Each row of the table is one of 8 crystals that contain cadmium, and the columns give the volume per atom, band gap and formation energy. These numbers were not measured but calculated, with r2SCAN in VASP.

| crystal | volume per atom (Å³) | band gap (eV) | formation energy (eV/atom) |
|---|---|---|---|
| CdPbTe2 (P3m1) | 40.9 | 1.06 | -0.40 |
| CdCu2GeSe4 (I-4) | 23.2 | 0.15 | -0.41 |
| In2CdTe4 (Ama2) | 36.5 | 0.72 | -0.49 |
| Cd2TeSe (P4/nmm) | 25.7 | 0.00 | -0.50 |
| Mg2Cd3Hg3Te8 (P222) | 35.0 | 0.87 | -0.54 |
| MgCd2Te3 (P3m1) | 34.7 | 1.58 | -0.73 |
| Na4ZnCdS4 (I222) | 22.3 | 2.64 | -1.12 |
| ZnGa2In2CdO8 (Pm) | 12.3 | 1.41 | -1.82 |

Of all the crystals in the table, CdPbTe2 has the largest volume per atom, at 40.9 Å³, and ZnGa2In2CdO8 has the smallest volume per atom, at 12.3 Å³. Comparing any two crystals in the table, the one with the larger volume per atom will usually have the higher formation energy too. This is a general pattern rather than a rule without exceptions. Mg2Cd3Hg3Te8 does not follow this pattern. Its volume per atom of 35.0 Å³ is larger than the 23.2 Å³ of CdCu2GeSe4, yet its formation energy, -0.54 eV/atom, is lower than that of CdCu2GeSe4 (-0.41 eV/atom). If we pick out the 5 crystals that contain tellurium, their mean volume per atom comes to 34.6 Å³. The others have a mean volume per atom of 19.3 Å³.